The table below lists the mean nearest-neighbour distance and minimum optical phonon frequency of 9 crystals that contain aluminium, calculated with MACE-MPA-0 in MACE 0.3.16. The mean atomic mass is not a calculated result. It follows directly from the chemical formula.

\begin{tabular}{lrrrr}
\hline
crystal & structure & mean nearest-neighbour distance (Å) & mean atomic mass (u) & min. optical phonon at Γ (cm⁻¹) \\
\hline
LaSc2AlO6 & R32 & 1.9694 & 35.2 & -175.8 \\
Lu2AlGaO6 & C2/m & 1.9871 & 54.3 & -137.7 \\
Al4Pt & Ccce & 2.5403 & 60.6 & -60.3 \\
AlIn6As7 & Cm & 2.6191 & 88.6 & 43.7 \\
AlCdNO & Pmc2\_1 & 1.9286 & 42.3 & 59.9 \\
Nb6AlPt & Pm-3 & 2.6634 & 97.4 & 67.8 \\
ZnAlPd & half-Heusler & 2.5758 & 66.3 & 161.1 \\
MgAlAu & half-Heusler & 2.7015 & 82.8 & 175.6 \\
MgAlRh2 & Heusler & 2.6484 & 64.3 & 181.3 \\
\hline
\end{tabular}

Of all the crystals in the table, MgAlRh2 has the highest minimum optical phonon frequency (181.3 cm⁻¹) and LaSc2AlO6 has the lowest minimum optical phonon frequency (-175.8 cm⁻¹). In this set, a higher minimum optical phonon frequency generally comes with a larger mean nearest-neighbour distance, although the relation is not strict.

Compare AlCdNO and Lu2AlGaO6. The minimum optical phonon frequency of AlCdNO (59.9 cm⁻¹) is higher than that of Lu2AlGaO6 (-137.7 cm⁻¹), but the mean nearest-neighbour distance of AlCdNO (1.9286 Å) is smaller than that of Lu2AlGaO6 (1.9871 Å). The 3 crystals that contain oxygen have a mean minimum optical phonon frequency of -84.5 cm⁻¹, compared with 94.9 cm⁻¹ for the rest. The phonon frequencies below include negative numbers. These are the usual way of writing imaginary frequencies, and their presence means that this form of the structure is not stable. Whether all of these crystals can be made is not something calculations of this kind can answer. Some of them exist only on paper.